Calculated maximum atomic spin moment and volume per atom for crystals of space group P2_1/m

For 9 crystals of space group P2_1/m we have calculated the maximum atomic spin moment and volume per atom with PBE+U, and the runs were done in VASP. The results are tabulated below. No calculation was needed for the mean atomic mass, which is fixed by the formula.

| crystal | mean atomic mass (u) | max. spin moment of an atom (μB) | volume per atom (Å³) |
|---|---|---|---|
| CaMn2O3 | 33 | 4.5 | 14.53 |
| TiMnO3F2 | 27 | 3.7 | 13.05 |
| EuAl4Ni | 53 | 6.7 | 18.19 |
| HfFeF7 | 41 | 4.4 | 14.47 |
| Gd3Pt4Ge6 | 130 | 6.9 | 19.67 |
| Ca2TaFeO6 | 41 | 4.3 | 12.04 |
| V2FeAuO8 | 40 | 4.3 | 12.22 |
| YVF7 | 30 | 1.0 | 14.91 |
| ScVNi2O6 | 31 | 1.8 | 10.38 |

Where the mean atomic mass is higher, the maximum atomic spin moment is mostly larger as well, though not in every case. Ca2TaFeO6 goes against this: its mean atomic mass is higher than that of CaMn2O3 (41 u against 33 u), yet its maximum atomic spin moment is smaller (4.3 μB against 4.5 μB).

Splitting the table, the 3 crystals that contain vanadium average 2.4 μB in maximum atomic spin moment, and the rest average 5.1 μB. Of the crystals listed, Gd3Pt4Ge6 has the largest maximum atomic spin moment, at 6.9 μB, whilst YVF7 has the smallest, at 1.0 μB.